**Worked example: volume per atom, elastic constant C13, elastic constant C12 and maximum zone-centre phonon frequency without LO shift of crystals that contain silver**

For this exercise we take 8 crystals that contain silver and tabulate their volume per atom, elastic constant C13, elastic constant C12 and maximum zone-centre phonon frequency without LO shift. Every value was calculated with MACE-MPA-0, using MACE.

```
crystal             volume per atom (Å³)  C13 (GPa)  C12 (GPa)  max. phonon at Γ, no LO shift (cm⁻¹)
InCoAgPd3 (P3m1)                   16.14       79.6      108.3                                176.25
InCuAg2 (P3m1)                     18.27       61.3       63.8                                181.50
AlNi2AgTe4 (I-42m)                 27.30       46.3       51.4                                277.83
AlGaAg2S4 (I-42m)                  21.86       53.0       51.2                                409.31
TaAgS3 (R3c)                       20.31       57.3       89.1                                416.11
Ag2ReMoO6 (R-3)                    12.29      113.5      108.7                                642.67
LaHf2AgO6 (P4/mmm)                 13.87      127.8       88.8                                751.94
NaNb2AgO6 (R3)                     12.72       66.1       84.8                                856.04
```

As a general tendency, where the elastic constant C12 is higher, the elastic constant C13 is higher too. Compare InCoAgPd3 with LaHf2AgO6: InCoAgPd3 has the higher elastic constant C12, 108.3 GPa as against 88.8 GPa, and yet its elastic constant C13 (79.6 GPa) is lower than that of LaHf2AgO6 (127.8 GPa). Of all the crystals listed, Ag2ReMoO6 has the highest elastic constant C12 (108.7 GPa) and AlGaAg2S4 the lowest (51.2 GPa). Compare InCoAgPd3 and Ag2ReMoO6. Their elastic constants C12 are nearly equal (108.3 GPa and 108.7 GPa), whereas the elastic constant C13 is 79.6 GPa for the one and 113.5 GPa for the other. Averaged over the 3 crystals that contain oxygen, the elastic constant C12 comes to 94.1 GPa, compared with 72.8 GPa for the rest.